Here, 11 films that contain copper are listed with their surface energy and mean nearest-neighbour distance. Each value was computed with MACE-MPA-0 in MACE.

| crystal | crystal structure | film | surface energy (J/m²) | mean nearest-neighbour distance (Å) |
|---|---|---|---|---|
| CuIr(11-20) | WC type | 8.0 Å | 2.1 | 2.56 |
| AlCu5(001) | P2/m | 12.6 Å | 1.3 | 2.55 |
| Al2NiCu(110) | P4/mmm | 4.1 Å | 1.3 | 2.48 |
| Co2NiCu2(001) | Immm | 6.2 Å | 2.8 | 2.46 |
| CoNiCu(110) | Imm2 | 10.1 Å | 1.7 | 2.45 |
| CoCuPt(11-20) | P3m1 | 5.3 Å | 1.8 | 2.45 |
| Cu2GeSe3(010) | Cc | 17.6 Å | 0.4 | 2.40 |
| ZnCuTeS(11-20) | R3m | 5.7 Å | 0.3 | 2.35 |
| ScCuS2(11-20) | P3m1 | 3.7 Å | 0.4 | 2.32 |
| Ba2CuO3(001) | Immm | 19.4 Å | 0.4 | 2.21 |
| AlIn2Cu3O6(010) | C2/m | 4.7 Å | 1.0 | 1.90 |

Co2NiCu2(001) has a surface energy of 2.8 J/m². This is the highest surface energy in the table. ZnCuTeS(11-20) has the lowest surface energy, at 0.3 J/m². In most cases, a higher surface energy goes with a larger mean nearest-neighbour distance. The trend does not hold for AlIn2Cu3O6(010) and ZnCuTeS(11-20). AlIn2Cu3O6(010) has a surface energy of 1.0 J/m², while ZnCuTeS(11-20) has 0.3 J/m². However, AlIn2Cu3O6(010) has a mean nearest-neighbour distance of 1.90 Å, which is smaller than the 2.35 Å of ZnCuTeS(11-20). CoCuPt(11-20) and AlCu5(001) also do not follow the tendency. Of the two, CoCuPt(11-20) has the higher surface energy, 1.8 J/m² compared with 1.3 J/m². Its mean nearest-neighbour distance, however, is smaller. It is 2.45 Å for CoCuPt(11-20) and 2.55 Å for AlCu5(001). The mean surface energy differs between two groups. It is 2.1 J/m² for the 3 crystals that contain cobalt. It is 0.9 J/m² for the others.